### Computed mean nearest-neighbour distance and net spin moment per atom for a set of crystals that contain aluminium

For 9 crystals that contain aluminium, the mean nearest-neighbour distance and net spin moment per atom listed here were obtained from calculations with PBE, carried out in VASP.

```
crystal,structure,mean nearest-neighbour distance (Å),net moment per atom (μB)
TiAlCoPt,Pmmm,2.6240,0.2
Al5Co4Ni,P4/m,2.4721,0.1
Al3Co2Cu3,P-6m2,2.3809,0.0
EuAl3Ga,I4mm,2.7116,1.4
Tb3Al,Cu3Au type,3.3514,4.5
AlInFe2Cu2,P-6m2,2.4512,0.8
Mn6AlSn,P-6m2,2.5332,1.4
TiAl2Ni,Heusler,2.6415,0.2
TiAlAs2,P-4m2,2.5021,0.2
```

In general, a larger net spin moment per atom is accompanied by a larger mean nearest-neighbour distance, though the relation is not strict. The tendency does not hold for AlInFe2Cu2 and TiAlCoPt. With a net spin moment per atom of 0.8 μB, AlInFe2Cu2 lies above TiAlCoPt at 0.2 μB, yet the mean nearest-neighbour distance of AlInFe2Cu2 is smaller, with 2.4512 Å against 2.6240 Å.